**Crystals of space group P4_32_12 compared by lattice parameter a and density**

We calculate the lattice parameter a and density of 8 crystals of space group P4_32_12 with PET-OMat-S, using UPET, and collect the results in the table below. We take the mean atomic mass from the formula, so it does not depend on the calculations.

```
crystal  a (Å)  mean atomic mass (u)  density (g/cm³)
HgP2      5.37                  87.5            6.095
Cu2S      4.08                  53.1            5.965
TeO2      4.98                  53.2            5.608
Ge        6.02                  72.6            5.566
CdP2      5.38                  58.1            4.025
C         3.81                  12.0            3.521
ZnP2      5.11                  42.4            3.487
SiO2      5.08                  20.0            2.170
```

With 6.02 Å, Ge tops the table in lattice parameter a, and C comes last with 3.81 Å. Crystals with a higher mean atomic mass tend to have a larger lattice parameter a as well, although the trend is not strict. Cu2S departs from this trend: its mean atomic mass is higher than that of SiO2 (53.1 u against 20.0 u), yet its lattice parameter a is smaller (4.08 Å against 5.08 Å).